Gap between filled and empty levels and defect formation energy, computed for point defects in crystals that contain magnesium

Listed here are 9 point defects in crystals that contain magnesium with their gap between filled and empty levels and defect formation energy. The values come from calculations with PBE, run in GPAW.

```
crystal	crystal structure	defect	gap between filled and empty levels (eV)	defect formation energy (eV)
MgPb2SeS2	Immm	Mg vacancy, cell of 29 atoms	0.00	3.4
MgCu2SnTe4	I-4	Mg-on-Sn antisite, cell of 32 atoms	0.00	-0.6
Y2MgTe4	P-6m2	Y-on-Mg antisite, cell of 28 atoms	0.00	-0.6
Mg2ZnS3	Immm	Zn-on-S antisite (site 2 of 2), cell of 30 atoms	0.06	4.6
MgCl2	P4_2/mnm	Cl vacancy, −1% biaxial strain in the (001) plane, cell of 23 atoms	0.33	1.5
MgZn3Cd2O6	P3m1	O vacancy (site 2 of 6), cell of 35 atoms	0.69	3.3
MgCdSn2O6	Cm	O vacancy (site 5 of 6), cell of 29 atoms	1.04	3.8
MgZn3Te4	P-43m	Zn-on-Mg antisite, cell of 32 atoms	1.17	0.7
Mg2SiSnN4	I-4	Si-on-Sn antisite, cell of 40 atoms	2.14	-2.7
```

In this set the defect formation energy is highest for the Zn-on-S antisite in Mg2ZnS3 (4.6 eV) and lowest for the Si-on-Sn antisite in Mg2SiSnN4 (−2.7 eV). Sorting the table by defect formation energy does not bring the gaps between filled and empty levels into any clear order. Split by whether they contain tellurium, the crystals give mean defect formation energies of −0.2 eV for the 3 that do and 2.3 eV for the others.